Calculated values: formation energy and volume per atom of crystals of space group P3m1

For 14 crystals of space group P3m1, the formation energy and volume per atom were computed with WC using SIESTA 5.4.2, and the results are given in the table.

| crystal | formation energy (eV/atom) | volume per atom (Å³) |
|---|---|---|
| Si7C | 0.24 | 17.73 |
| Cu7Ag2Sn2Sb | 0.11 | 15.23 |
| InCu7Ag2Sn2 | 0.06 | 14.93 |
| InCoNi2Sb | 0.05 | 15.34 |
| ZrSiC2 | -0.05 | 13.37 |
| Al2Ga3InSb6 | -0.10 | 30.29 |
| CuBiNF | -0.25 | 16.99 |
| Cd3HgTe2S2 | -0.38 | 29.03 |
| ZnHgSeS | -0.44 | 24.54 |
| NaLiTe2 | -0.67 | 28.42 |
| ZrWN | -0.90 | 13.83 |
| Mg3HgTe2S2 | -0.91 | 28.23 |
| NaLiS2 | -0.96 | 19.28 |
| MgZn2Cd3O6 | -1.54 | 13.84 |

The formation energy and the volume per atom of these crystals show no evident connection.